# The formation energy and density of states near the Fermi level of crystals that contain palladium

For 12 crystals that contain palladium, the table gives the formation energy and density of states near the Fermi level as calculated with PBE. The calculations were run in CP2K.

| crystal | structure | formation energy (eV/atom) | DOS within 0.2 eV of the Fermi level (states/eV per atom) |
|---|---|---|---|
| LiTlPd2 | I4/mmm | -0.341 | 0.3 |
| LiMgPdSn | F-43m | -0.561 | 0.3 |
| PdSi | P2_13 | -0.327 | 0.3 |
| SrPd2As2 | I4/mmm | -0.712 | 0.4 |
| BaPd2Bi2 | P4/mmm | -0.417 | 0.6 |
| PdIrGe2 | P2_1 | -0.158 | 0.6 |
| AuPd | R-3m | -0.061 | 0.7 |
| MnFe2CoPd2 | P2/m | -0.058 | 0.8 |
| Fe2PdPt | C2/m | -0.093 | 0.9 |
| PdSe | wurtzite | -0.066 | 0.9 |
| Cu3Pd7 | C2 | -0.027 | 1.3 |
| Pd2Pt | I4/mmm | -0.008 | 2.1 |

In this table, a higher formation energy mostly goes along with a higher density of states near the Fermi level. SrPd2As2 and LiTlPd2 are one counterexample. The formation energy of LiTlPd2 (-0.341 eV/atom) is higher than that of SrPd2As2 (-0.712 eV/atom), but the density of states near the Fermi level of LiTlPd2 (0.3 states/eV per atom) is lower than that of SrPd2As2 (0.4 states/eV per atom). A further exception concerns PdSi and BaPd2Bi2. PdSi has the higher formation energy of the two (-0.327 eV/atom against -0.417 eV/atom), yet its density of states near the Fermi level of 0.3 states/eV per atom is lower than the 0.6 states/eV per atom of BaPd2Bi2. At -0.008 eV/atom, the formation energy of Pd2Pt is the highest in this set, while SrPd2As2 has the lowest formation energy, -0.712 eV/atom.